## Values of Debye temperature and formation energy for crystals that contain zinc

This table gives calculated Debye temperature and formation energy for 12 crystals that contain zinc. The calculations used PET-OMat-S and were run in UPET. Values of the mean atomic mass come from the chemical formula alone and are not outputs of the calculations.

| crystal | structure | mean atomic mass (u) | elastic Debye temperature (K) | formation energy (eV/atom) |
|---|---|---|---|---|
| Mg5Zn3SeS7 | P3m1 | 39 | 325.9 | −1.1584 |
| MgZn2CdS4 | P3m1 | 49 | 295.4 | −0.9029 |
| Zn5CdSeS5 | P3m1 | 57 | 307.9 | −0.7531 |
| HfZn4Si2GeN8 | P1 | 43 | 548.5 | −0.6919 |
| Mg3Zn5Cd2Te10 | Pm | 95 | 191.2 | −0.5804 |
| ZnInSiN3 | Cc | 42 | 556.5 | −0.5124 |
| Zn2CdHgTe2Se2 | Pc | 107 | 186.6 | −0.4594 |
| LiGd2ZnIn2 | P-6m2 | 103 | 220.7 | −0.3899 |
| ZnGaInTe4 | I-4 | 109 | 177.4 | −0.3882 |
| ZnInAgTe3 | Cm | 112 | 166.7 | −0.3465 |
| Zr2V3Zn | R-3m | 67 | 276.5 | −0.0275 |
| Mn2ZnAg | P4/mmm | 71 | 308.2 | 0.1764 |

A higher mean atomic mass tends to go with a lower Debye temperature, although the relation is not strict. Compared with MgZn2CdS4, Mn2ZnAg has a higher mean atomic mass (71 u versus 49 u) but a higher Debye temperature (308.2 K versus 295.4 K), contrary to the general pattern. Taken as a group, the 4 crystals that contain tellurium average 180.5 K in Debye temperature. The others average 354.9 K.